## Table of electron affinity, ionisation energy and minimum direct gap for films that contain phosphorus

This table holds calculated values for 6 films that contain phosphorus. It gives their electron affinity, ionisation energy and minimum direct gap. MS2 in GPAW 26.7.0 was used. The geometries used here were relaxed with another method, PBE.

```
crystal          crystal structure   film  electron affinity (eV)  ionisation energy (eV)  minimum direct gap (eV)
Ga4As3P(010)                    Cm  8.0 Å                    4.01                   5.281                      1.7
AlGa3As2P2(010)                 Cm  6.0 Å                    4.93                   5.504                      0.7
Al2GaAs2P(010)                  Cm  6.0 Å                    5.00                   5.584                      0.8
GaP(11-20)                wurtzite  9.7 Å                    3.85                   5.721                      2.1
AlGa2P3(010)                  Imm2  5.8 Å                    5.16                   5.774                      0.9
AlP(110)               zinc blende  9.7 Å                    4.64                   6.030                      1.5
```

Crystals with a larger minimum direct gap mostly have a smaller electron affinity. Compare AlGa2P3(010) and AlGa3As2P2(010). AlGa2P3(010) has a larger minimum direct gap, 0.9 eV against 0.7 eV. Yet its electron affinity is larger, 5.16 eV against 4.93 eV. The minimum direct gap is largest for GaP(11-20) (2.1 eV) and smallest for AlGa3As2P2(010) (0.7 eV).